### Calculated density, formation energy and mean nearest-neighbour distance for crystals of space group P4/mmm that contain oxygen

Below are calculated values of the density, formation energy and mean nearest-neighbour distance for 11 crystals of space group P4/mmm that contain oxygen. The method throughout was PBEsol, run in VASP. The mean atomic mass is not a calculated result. It follows directly from the formula.

| crystal | density (g/cm³) | formation energy (eV/atom) | mean atomic mass (u) | mean nearest-neighbour distance (Å) |
|---|---|---|---|---|
| K2TaBiO6 | 6.87 | -1.946 | 56.41 | 2.18 |
| Ba2TiNbO6 | 6.46 | -3.114 | 51.14 | 2.17 |
| Lu8Te3SO8 | 9.57 | -3.114 | 97.13 | 2.38 |
| Sr2VGaO6 | 5.69 | -2.629 | 39.19 | 2.03 |
| BaTiAl2O6 | 5.41 | -2.668 | 33.52 | 1.98 |
| SrLiO2 | 4.03 | -1.961 | 31.64 | 2.11 |
| Sr3Zr2SnO9 | 5.64 | -3.018 | 47.20 | 2.22 |
| ZrNb2Pb3O9 | 8.54 | -2.238 | 69.51 | 2.19 |
| Ba2LiScO4 | 4.80 | -2.749 | 48.82 | 2.12 |
| KHf2BiO6 | 8.58 | -2.729 | 70.11 | 2.20 |
| Y2MgGeO6 | 5.75 | -2.719 | 37.07 | 1.99 |

Mean nearest-neighbour distance runs from 1.98 Å for BaTiAl2O6 up to 2.38 Å for Lu8Te3SO8. Mean atomic mass and mean nearest-neighbour distance broadly go together here: a higher mean atomic mass usually comes with a larger mean nearest-neighbour distance. Compare K2TaBiO6 and Sr3Zr2SnO9. Although K2TaBiO6 has the higher mean atomic mass (56.41 u, with 47.20 u for Sr3Zr2SnO9), its mean nearest-neighbour distance is smaller, at 2.18 Å against 2.22 Å. The same happens with Y2MgGeO6 and SrLiO2. With 37.07 u for Y2MgGeO6 against 31.64 u for SrLiO2, Y2MgGeO6 has the higher mean atomic mass, and still its mean nearest-neighbour distance (1.99 Å) is smaller than that of SrLiO2 (2.11 Å). Calculations of this kind do not show whether all of these crystals can be made, and some exist only on paper.